Crystals of space group P2/m: net spin moments per atom

Values of net spin moments per atom for 11 crystals of space group P2/m. They were calculated in the unnamed code with r2SCAN. The mean atomic mass is not a calculated result. It follows from the formula.

| crystal | net moment per atom (μB) | mean atomic mass (u) |
|---|---|---|
| NaCr2S4 | 0.7 | 36.46 |
| Al4Co3Ni2Ru3 | 0.3 | 58.78 |
| TiNb5Co8Ag2 | 0.5 | 74.98 |
| Mn3Co2Ni7 | 1.6 | 57.79 |
| Fe3Co2Ni7 | 1.4 | 58.02 |
| Ti3VO8 | 0.1 | 26.88 |
| NbMo3O8 | 0.6 | 42.40 |
| HfTiMo2O8 | 0.3 | 45.52 |
| TiCrMo2N4 | 0.0 | 43.47 |
| Hf2TiCrN4 | 0.0 | 64.11 |
| In4Co7Au | 0.8 | 89.07 |

No clear trend connects net spin moment per atom with mean atomic mass for these crystals.

Some of these crystals exist only on paper. Calculations of this kind cannot tell which ones can be made.